**Calculated lattice parameter a and density for crystals of space group Pm-3m that contain oxygen**

We calculated the lattice parameter a and density of 6 crystals of space group Pm-3m that contain oxygen with PET-OMAD-S+D3(BJ), using UPET 0.3.1, and the results are collected in the table. The mean atomic mass in the table is taken from the formula rather than from the calculations.

| crystal | mean atomic mass (u) | a (Å) | density (g/cm³) |
|---|---|---|---|
| Sr3MgO4 | 44 | 4.929 | 4.9 |
| Sr4SO3 | 54 | 5.349 | 4.7 |
| Mg3ZnO4 | 25 | 4.198 | 4.5 |
| Sr4S3O | 58 | 5.746 | 4.0 |
| SrMg3O4 | 28 | 4.520 | 4.0 |
| Li3ClO | 14 | 3.774 | 2.2 |

The largest lattice parameter a in the table belongs to Sr4S3O, at 5.746 Å, and the smallest to Li3ClO, at 3.774 Å. Sorting the crystals by mean atomic mass gives exactly the same order as sorting them by lattice parameter a, with no exception.